## Minimum direct gaps in a set of crystals that contain germanium

For this part of the report we calculated the minimum direct gaps of 13 crystals that contain germanium using PBEsol in GPAW 26.7.0, and the results are collected in the table. The structures we used were relaxed beforehand with a different method, rev-vdW-DF2. The mean atomic mass column is simply worked out from each formula.

| crystal | structure | mean atomic mass (u) | minimum direct gap (eV) |
|---|---|---|---|
| ZnGeO2 | P4/nmm | 42.5 | 2.01 |
| Y2Ge2Te5 | P-3m1 | 106.8 | 0.88 |
| MgGeSn2O4 | Cm | 49.8 | 1.98 |
| Ge2BiSb3Te8 | Pm | 124.3 | 0.30 |
| Ge8Se7S | Pm | 72.9 | 0.65 |
| GeBiSbTe4 | Cm | 130.5 | 0.30 |
| CdGeSn2O4 | Cm | 60.8 | 1.41 |
| GeSnS2 | Pmc2_1 | 63.9 | 1.15 |
| GeBi2Sb2Te7 | P3m1 | 135.6 | 0.27 |
| GeBiSbS4 | Cm | 75.9 | 0.29 |
| GeBiSbSe4 | Cm | 102.8 | 0.36 |
| ZnGeSn2O4 | Cm | 54.9 | 1.60 |
| MgGeO2 | P4/nmm | 32.2 | 2.16 |

The largest minimum direct gap we found belongs to MgGeO2, at 2.16 eV. The smallest belongs to GeBi2Sb2Te7, at 0.27 eV. In general, the mean atomic mass goes down as the minimum direct gap goes up, although not in every case. This does not hold for Y2Ge2Te5 and GeBiSbS4, though: the minimum direct gap of Y2Ge2Te5 is larger (0.88 eV compared with 0.29 eV), yet its mean atomic mass is higher than that of GeBiSbS4 (106.8 u compared with 75.9 u). On average, the minimum direct gap is 1.83 eV for the 5 crystals that contain oxygen and 0.53 eV for the rest.